# Crystals of space group R-3 that contain oxygen: density, formation energy and mean nearest-neighbour distance

Calculations with SevenNet-0 in SevenNet 0.13.0 gave the density, formation energy and mean nearest-neighbour distance of 11 crystals of space group R-3 that contain oxygen. The table shows the results. The formula alone gives the mean atomic mass. No calculation is needed for it.

```
crystal,density (g/cm³),mean atomic mass (u),formation energy (eV/atom),mean nearest-neighbour distance (Å)
Li16Nb2N8O,2.646,15.7,-0.8947,2.020
Ba2MgB6O12,3.655,26.5,-2.7117,1.531
TiGeO3,3.736,33.7,-2.3186,1.976
Ba2ZnB6O12,3.917,28.4,-2.5673,1.532
ScAgGe2O6,4.614,39.4,-1.8171,2.011
AlGaO3,5.102,28.9,-2.4475,1.899
AlInO3,5.791,38.0,-2.2668,1.953
ScIn3O6,6.210,48.5,-2.0737,2.129
BaSbO3,6.490,61.4,-2.0675,2.232
Sm2TiAlO6,6.874,47.2,-3.2232,2.007
TaPb2BiO6,9.557,90.0,-1.7774,2.172
```

The mean nearest-neighbour distance and the formation energy tend to rise together. A larger mean nearest-neighbour distance usually goes with a higher formation energy. BaSbO3 and Li16Nb2N8O go against this trend. BaSbO3 has the larger mean nearest-neighbour distance of the two, 2.232 Å against 2.020 Å. Yet its formation energy is lower: −2.0675 eV/atom against −0.8947 eV/atom. Sm2TiAlO6 and AlGaO3 are another exception. Sm2TiAlO6 has the larger mean nearest-neighbour distance, with 2.007 Å against 1.899 Å. Yet its formation energy is lower than that of AlGaO3, with −3.2232 eV/atom against −2.4475 eV/atom. Of all crystals here, BaSbO3 has the largest mean nearest-neighbour distance, with 2.232 Å. At the other end is Ba2MgB6O12, with 1.531 Å.

Some of these crystals exist only on paper. Calculations of this kind do not show which of them can be made.